# Computed maximum zone-centre phonon frequency without LO shift, heat capacity at 300 K, basal-plane thermal expansion coefficient at 300 K and elastic constant C33 for crystals of space group P3m1 that contain sulfur

Listed below are 9 crystals of space group P3m1 that contain sulfur with their maximum zone-centre phonon frequency without LO shift, heat capacity at 300 K, basal-plane thermal expansion coefficient at 300 K and elastic constant C33, each worked out in UPET 0.3.1 with PET-OMAD-S.

| crystal | max. phonon at Γ, no LO shift (cm⁻¹) | isobaric heat capacity at 300 K (J/(K·mol of atoms)) | basal-plane thermal expansion coefficient at 300 K (×10⁻⁶/K) | C33 (GPa) |
|---|---|---|---|---|
| CdZnS2 | 322 | 23.0 | 5.73 | 124.33 |
| Zn2BeS3 | 587 | 21.4 | 6.75 | 162.60 |
| ScCuS2 | 373 | 23.1 | 11.36 | 155.13 |
| Cd2SeS | 261 | 23.7 | 4.84 | 87.55 |
| LuCuS2 | 325 | 23.4 | 18.19 | 132.64 |
| MgHgS2 | 327 | 22.8 | 1.89 | 86.77 |
| ZnBeS2 | 569 | 20.7 | 5.85 | 188.43 |
| Zn2SeS | 300 | 23.2 | 6.98 | 132.73 |
| Zn2CdTeS2 | 316 | 23.4 | 4.05 | 105.89 |

On the whole, crystals with a higher elastic constant C33 also have a larger basal-plane thermal expansion coefficient at 300 K, though not every pair follows this. Not every crystal fits, though. ZnBeS2 has a higher elastic constant C33 than LuCuS2 (188.43 GPa against 132.64 GPa), yet a smaller basal-plane thermal expansion coefficient at 300 K (5.85 ×10⁻⁶/K against 18.19 ×10⁻⁶/K). No crystal here goes above the elastic constant C33 of ZnBeS2, which is 188.43 GPa, or below that of MgHgS2, which is 86.77 GPa. The 3 crystals that contain cadmium have a mean elastic constant C33 of 105.92 GPa. The others average 143.05 GPa.